Data for crystals of space group P4_2/mnm: volume per atom and band gap

The table below lists the volume per atom and band gap of 8 crystals of space group P4_2/mnm, as I calculated them with PBEsol in VASP 6.6.1.

| crystal | volume per atom (Å³) | band gap (eV) |
|---|---|---|
| AlP | 21.44 | 1.674 |
| Ga3Os | 17.66 | 0.604 |
| Ta2Al | 16.71 | 0.000 |
| Na3CuO3 | 13.30 | 1.181 |
| HfNi4As2 | 12.86 | 0.000 |
| ZnSb2O6 | 11.44 | 0.750 |
| Li2PtF6 | 10.94 | 2.433 |
| MgAs2O6 | 9.55 | 0.675 |

The volume per atom of AlP, 21.44 Å³, is the largest in the table, and that of MgAs2O6, 9.55 Å³, is the smallest. The band gap and the volume per atom do not appear to be related in any clear way here. Averaged over the 3 crystals that contain oxygen, the volume per atom is 11.43 Å³. For the rest it is 15.92 Å³.